We look at 11 crystals of space group C2 in this table. The band gaps were calculated with HSE06@PBE, using GPAW 26.7.0. Before these calculations, the structures had been relaxed with r2SCAN. Mean atomic mass comes straight from the chemical formula, not from the calculations.

| crystal | band gap (eV) | mean atomic mass (u) |
|---|---|---|
| HfSi2GeO8 | 6.480 | 36.27 |
| Na2TaNbO6 | 5.882 | 41.58 |
| KLiNb2O6 | 5.623 | 32.78 |
| Si2GeSnO8 | 5.343 | 31.29 |
| Lu4SO5 | 4.934 | 81.19 |
| SiGe2SnO8 | 4.810 | 35.00 |
| Hf3Si3N8 | 3.062 | 52.27 |
| Ge4Se7S | 2.586 | 72.95 |
| Zn6Te5Se | 2.007 | 92.44 |
| AlInCdTe2S2 | 1.868 | 81.93 |
| ZnHgPbS3 | 1.197 | 94.89 |

Of all crystals here, HfSi2GeO8 has the largest band gap: 6.480 eV. ZnHgPbS3 has the smallest band gap: 1.197 eV. Crystals with a higher mean atomic mass tend to have a smaller band gap. HfSi2GeO8 and Si2GeSnO8 break the pattern. HfSi2GeO8 has the higher mean atomic mass, at 36.27 u against 31.29 u. Its band gap, 6.480 eV, is larger than the 5.343 eV of Si2GeSnO8.